Here are 11 gallium-doped crystals, each with its distance to the site's neighbours, substitution energy and change in volume per atom as calculated with PBE in VASP.

```
crystal   crystal structure                      defect  mean distance to neighbours (Å)  substitution energy (eV)  change in volume (%)
YAl2            cubic Laves  Ga-doped, cell of 24 atoms                            2.792                     -0.10                  -0.3
Si14GeSn              P-42m  Ga-doped, cell of 32 atoms                            2.441                      0.35                   0.5
WSi2                 I4/mmm  Ga-doped, cell of 27 atoms                            2.661                      0.59                   0.7
MgSiO3                 C2/m  Ga-doped, cell of 30 atoms                            2.254                      4.22                   2.9
BaMgMnO3               Imm2  Ga-doped, cell of 36 atoms                            2.035                      3.46                   0.6
La2SnS5                Pbam  Ga-doped, cell of 32 atoms                            2.545                      0.36                  -1.3
ZnPt6Sn              P4/mmm  Ga-doped, cell of 32 atoms                            2.807                     -0.43                   0.1
AlCuPt2              P4/mmm  Ga-doped, cell of 32 atoms                            2.736                      0.90                   0.3
SiGeO4                 Pnc2  Ga-doped, cell of 24 atoms                            1.969                      1.09                   1.3
Cs2PbCl6              Fm-3m  Ga-doped, cell of 36 atoms                            2.388                      0.09                  -1.7
Sn2SeS3                Ima2  Ga-doped, cell of 24 atoms                            2.567                      0.66                  -2.8
```

Ordering the crystals by rising distance to the site's neighbours puts them roughly in order of falling substitution energy. Ga-doped AlCuPt2 and Ga-doped Cs2PbCl6 are an exception. Ga-doped AlCuPt2 has a larger distance to the site's neighbours than Ga-doped Cs2PbCl6 (2.736 Å and 2.388 Å), but a higher substitution energy (0.90 eV and 0.09 eV).

Defect energies refer to neutral defects, with atoms exchanged with the pure elements.